### Degree of spin polarisation near the Fermi level and formation energy of crystals that contain vanadium: calculated values

Calculations were carried out with CP2K at the PBE level for 10 crystals that contain vanadium. The degree of spin polarisation near the Fermi level and formation energy obtained are listed below.

| crystal | degree of spin polarisation (%) | formation energy (eV/atom) |
|---|---|---|
| HfVO4 (I-4m2) | 100 | −2.907 |
| BaVS3 (P6_3/mmc) | 80 | −1.439 |
| VO2 (P4_2/mnm) | 100 | −2.347 |
| MgVHg6 (P-6m2) | 41 | 0.126 |
| VWO4 (I-4m2) | 80 | −2.136 |
| VW3Si5 (Imm2) | 46 | −0.190 |
| Ba2TiVO6 (P4/mmm) | 94 | −2.865 |
| Ba2VSnO6 (P4/mmm) | 97 | −2.313 |
| HfVO4 (Cmmm) | 100 | −2.889 |
| NaLuVO4 (I4mm) | 89 | −2.548 |

A tendency is observed for the formation energy to be lower where the degree of spin polarisation near the Fermi level is higher. Not every pair fits. For VO2 the degree of spin polarisation near the Fermi level is 100 % and the formation energy is −2.347 eV/atom. For Ba2TiVO6 they are 94 % and −2.865 eV/atom. The formation energy of VO2 is higher, although its degree of spin polarisation near the Fermi level is higher.

The extremes of the formation energy are given by MgVHg6 with 0.126 eV/atom at the upper end and by HfVO4 (I-4m2) with −2.907 eV/atom at the lower end. When the crystals are divided according to whether they contain oxygen, mean formation energies of −2.572 eV/atom (for the 7 that do) and −0.501 eV/atom (for the others) are found.